## Calculated values of formation energy and minimum optical phonon frequency: crystals that contain mercury

The following values of formation energy and minimum optical phonon frequency for 12 crystals that contain mercury are calculated, not measured. The calculations used PBEsol as implemented in VASP.

| crystal | formation energy (eV/atom) | min. optical phonon at Γ (cm⁻¹) |
|---|---|---|
| Zn2HgSe2S (I-4m2) | -0.53 | 29 |
| HgAs2O6 (P-31m) | -1.13 | 98 |
| NaHgAs3O6 (R3) | -1.13 | 54 |
| GaAgHg2Te4 (I-4) | -0.18 | 24 |
| Ta2Hg2O7 (Fd-3m) | -2.02 | 41 |
| KNaHgTe2 (P-4m2) | -0.43 | 14 |
| ZnHgTeS (Pmm2) | -0.32 | 32 |
| Hg4TeSe2S (P-42m) | -0.16 | 12 |
| MgHg2O3 (Cmc2_1) | -1.06 | 32 |
| MgHgTe2 (R3m) | -0.47 | 26 |
| Zn2HgTe3 (I-4m2) | -0.30 | 26 |
| HgTe (P3_121) | -0.06 | 21 |

There is a broad tendency for the minimum optical phonon frequency to fall as the formation energy rises, with some exceptions. The tendency does not hold for GaAgHg2Te4 and KNaHgTe2. Although GaAgHg2Te4 has a higher formation energy (-0.18 eV/atom, against -0.43 eV/atom for KNaHgTe2), its minimum optical phonon frequency of 24 cm⁻¹ is higher than the 14 cm⁻¹ of KNaHgTe2. Of the crystals listed, HgTe has the highest formation energy (-0.06 eV/atom) and Ta2Hg2O7 the lowest (-2.02 eV/atom).